Density, shear modulus, minimum direct gap and elastic constant C11 across crystals that contain germanium

The table lists the density, shear modulus, minimum direct gap and elastic constant C11 of 11 crystals that contain germanium, which we calculate with PBE in the unnamed plane-wave code.

```json
[
  {"crystal": "Cs2RbGe3I9 (P-3m1)", "density (g/cm³)": 4.42, "shear modulus (GPa)": 10, "minimum direct gap (eV)": 0.621, "C11 (GPa)": 31.23},
  {"crystal": "CaMgGe (half-Heusler)", "density (g/cm³)": 2.90, "shear modulus (GPa)": 28, "minimum direct gap (eV)": 1.175, "C11 (GPa)": 92.33},
  {"crystal": "GeSn2N4 (I-42d)", "density (g/cm³)": 6.27, "shear modulus (GPa)": 51, "minimum direct gap (eV)": 0.399, "C11 (GPa)": 113.65},
  {"crystal": "SiGe (zinc blende)", "density (g/cm³)": 3.81, "shear modulus (GPa)": 56, "minimum direct gap (eV)": 1.345, "C11 (GPa)": 130.18},
  {"crystal": "Si7Ge (P-43m)", "density (g/cm³)": 2.69, "shear modulus (GPa)": 61, "minimum direct gap (eV)": 0.418, "C11 (GPa)": 147.18},
  {"crystal": "Ge3Sn3N8 (P-6)", "density (g/cm³)": 5.53, "shear modulus (GPa)": 52, "minimum direct gap (eV)": 0.552, "C11 (GPa)": 162.77},
  {"crystal": "Si2Ge (P3m1)", "density (g/cm³)": 3.33, "shear modulus (GPa)": 58, "minimum direct gap (eV)": 1.119, "C11 (GPa)": 163.81},
  {"crystal": "Si9Ge (I-4m2)", "density (g/cm³)": 2.61, "shear modulus (GPa)": 61, "minimum direct gap (eV)": 0.544, "C11 (GPa)": 174.93},
  {"crystal": "PbGeO3 (R32)", "density (g/cm³)": 8.09, "shear modulus (GPa)": 41, "minimum direct gap (eV)": 1.014, "C11 (GPa)": 195.76},
  {"crystal": "Si3Ge3N8 (P-6)", "density (g/cm³)": 4.23, "shear modulus (GPa)": 98, "minimum direct gap (eV)": 2.969, "C11 (GPa)": 332.10},
  {"crystal": "HfGeO4 (I4_1md)", "density (g/cm³)": 7.66, "shear modulus (GPa)": 97, "minimum direct gap (eV)": 1.782, "C11 (GPa)": 373.75}
]
```

The elastic constant C11 ranges from 31.23 GPa for Cs2RbGe3I9 to 373.75 GPa for HfGeO4. A higher shear modulus largely goes together with a higher elastic constant C11, though not for every pair of crystals. Compared with PbGeO3, Si7Ge has a higher shear modulus (61 GPa against 41 GPa) but a lower elastic constant C11 (147.18 GPa against 195.76 GPa), contrary to the trend.

Calculations with PBE usually overestimate volumes slightly, which makes the densities slightly too low.